### Calculated density of states near the Fermi level and work function for films that contain gold

Here are 13 films that contain gold. For each one the table gives the density of states near the Fermi level and work function. These are calculated values, from r2SCAN+SOC runs in the unnamed plane-wave code. The calculations used structures already relaxed with a different method, r2SCAN.

```
crystal        crystal structure    film  DOS within 0.2 eV of the Fermi level (states/eV per atom)  work function (eV)
TiAu4(100)                  I4/m   9.7 Å                                                        0.6                 5.1
AgAu3(100)                I4/mmm   6.1 Å                                                        0.3                 4.9
SrZnAu5(100)               I-4m2   3.6 Å                                                        0.4                 4.9
Ta8Au(110)                I4/mmm  13.6 Å                                                        1.0                 4.8
V8Au(110)                 I4/mmm  18.8 Å                                                        1.1                 4.7
InAu3Sb2(110)             I4/mmm   5.6 Å                                                        0.6                 4.5
Nb8Au(110)                I4/mmm  20.5 Å                                                        1.0                 4.5
AuSnSb(001)                P2_13  10.0 Å                                                        0.3                 4.5
Ag8Au(110)                I4/mmm  18.2 Å                                                        0.3                 4.2
Zn5Au(10-10)               P-62m   4.1 Å                                                        0.4                 4.1
Li2GaAu(110)               F-43m  10.9 Å                                                        0.3                 3.9
Sc3AuRu2(101)             P4/mmm  12.3 Å                                                        0.5                 3.3
Y5AuTe4(001)                I4/m   9.1 Å                                                        0.6                 3.1
```

The density of states near the Fermi level says little about the work function here. The two do not follow each other in any clear way.